For 13 crystals of space group Cm, the density of states near the Fermi level and volume per atom were calculated with PBE in CP2K. The values are collected in the following table.

```
crystal,DOS within 0.2 eV of the Fermi level (states/eV per atom),volume per atom (Å³)
Ga5AsP3N,0.0,19.44
Bi2SeC,0.1,23.31
SiGeC,0.1,14.54
ZrSi3Ge4,0.2,19.18
VW2SiGe5,0.4,15.07
MgGe2SnSb4,0.4,27.81
Ga2Pt3Sn2,0.4,19.90
Al5CoAg,0.5,15.33
TiWSnTe6,0.5,30.24
Al4Ru3,0.6,15.00
NbAsI,0.6,26.70
Hf2TaVC2,0.7,14.38
ZrCu,1.0,17.67
```

The volume per atom ranges from 14.38 Å³ for Hf2TaVC2 to 30.24 Å³ for TiWSnTe6. The values in the table reveal no clear connection between density of states near the Fermi level and volume per atom.